Computed minimum direct gaps for a set of crystals of three elements

This section turns to 9 crystals of three elements, whose minimum direct gaps were computed with HLE17 as implemented in VASP and are listed in the table that follows. Before these calculations were carried out, the crystal structures had been relaxed with a different method, r2SCAN. Unlike the other columns, the mean atomic mass is not calculated but simply follows from the formula of each crystal.

| crystal | structure | minimum direct gap (eV) | mean atomic mass (u) |
|---|---|---|---|
| Sc4GaN5 | R-3m | 1.743 | 32.0 |
| LaAlO3 | cubic perovskite | 2.529 | 42.8 |
| Ba3P2O8 | R-3m | 6.294 | 46.3 |
| ZnCdO2 | P3m1 | 0.699 | 52.4 |
| Ba3As2O8 | R-3m | 5.240 | 53.1 |
| KTaO3 | cubic perovskite | 2.960 | 53.6 |
| ZnSnP2 | P-4m2 | 0.909 | 61.5 |
| RbTaO3 | cubic perovskite | 2.711 | 62.9 |
| CsTaO3 | cubic perovskite | 2.080 | 72.4 |

Within this set, Ba3P2O8 has the largest minimum direct gap, at 6.294 eV, whereas ZnCdO2 has the smallest minimum direct gap, at 0.699 eV. No clear relation between the minimum direct gap and the mean atomic mass emerges from these results.